## Calculated change in volume per atom and distance to the site's neighbours of point defects in crystals that contain selenium

For each of 8 point defects in crystals that contain selenium, the workflow calculated the change in volume per atom and distance to the site's neighbours with PBE, using GPAW. The results are collected in the following table.

| crystal | crystal structure | defect | change in volume (%) | mean distance to neighbours (Å) |
|---|---|---|---|---|
| PbSe | rock salt | 25% Bi | -0.5 | 3.0985 |
| Pb6Se5S | C2/m | 20% P | -3.3 | 2.9341 |
| MgCdSe2 | P3m1 | Sb-doped, cell of 36 atoms | 1.7 | 2.9032 |
| Sn2SeS3 | Ima2 | Te-doped, cell of 24 atoms | 1.6 | 2.8975 |
| MgCd6Te6Se | Cm | 8.33% In | 1.3 | 2.8768 |
| MgZnSe2 | P3m1 | Sb-doped, cell of 32 atoms | 1.6 | 2.7591 |
| Sn4SeS7 | R3m | Sb-doped, cell of 24 atoms | 0.4 | 2.6633 |
| CdSe | wurtzite | Al-doped, cell of 36 atoms | -0.2 | 2.4696 |

Within this set of crystals, the change in volume per atom does not depend on the distance to the site's neighbours in any evident manner. The largest change in volume per atom in this set belongs to Sb-doped MgCdSe2 (1.7 %), and the smallest change in volume per atom belongs to Pb6Se5S with 20% P (-3.3 %).